Point defects in crystals that contain germanium: calculated distance to the site's neighbours and change in volume per atom

The table below gives the distance to the site's neighbours and change in volume per atom for 15 point defects in crystals that contain germanium. All values were obtained from PBE calculations carried out in GPAW 26.7.0.

```
crystal     crystal structure                                             defect  mean distance to neighbours (Å)  change in volume (%)
SiGeO4                   Cmmm                          F-doped, cell of 24 atoms                           2.0801                  4.38
SiGe6                     R3m                          B-doped, cell of 42 atoms                           2.1760                 -2.47
Si3GeSn2                 P3m1                                              25% P                           2.3923                 -5.93
FeCu2GeS4               I-42m                         Li-doped, cell of 32 atoms                           2.3931                  0.37
Si7Ge3                   Imm2                                           14.3% Ga                           2.4609                  2.36
Si3Ge5Sn2                 R3m                         Al-doped, cell of 30 atoms                           2.4747                 -1.80
Ge                       R-3m  6.25% Ga, +1.6% biaxial strain in the (111) plane                           2.4921                  0.09
Ge11Sn                   P3m1                          P-doped, cell of 48 atoms                           2.4938                  0.09
Si5GeSn2                  R3m                          P-doped, cell of 32 atoms                           2.5208                  0.07
Ge5Sn3                   P3m1                                               5% P                           2.5324                 -0.17
Si2Ge                    C2/m                         Bi-doped, cell of 24 atoms                           2.6708                  2.61
WSiGe                    I4mm                         Zn-doped, cell of 27 atoms                           2.6911                 -0.11
Si3Ge3Sn2                  Cm                         Bi-doped, cell of 32 atoms                           2.7536                  1.35
Ti4Si3Ge                 P2/m    8.33% Al, −1% biaxial strain in the (001) plane                           2.7577                  0.45
NbMoSi2Ge2                 Pm                                           12.5% In                           2.8611                  1.98
```

No systematic correlation between the change in volume per atom and the distance to the site's neighbours is apparent in these data.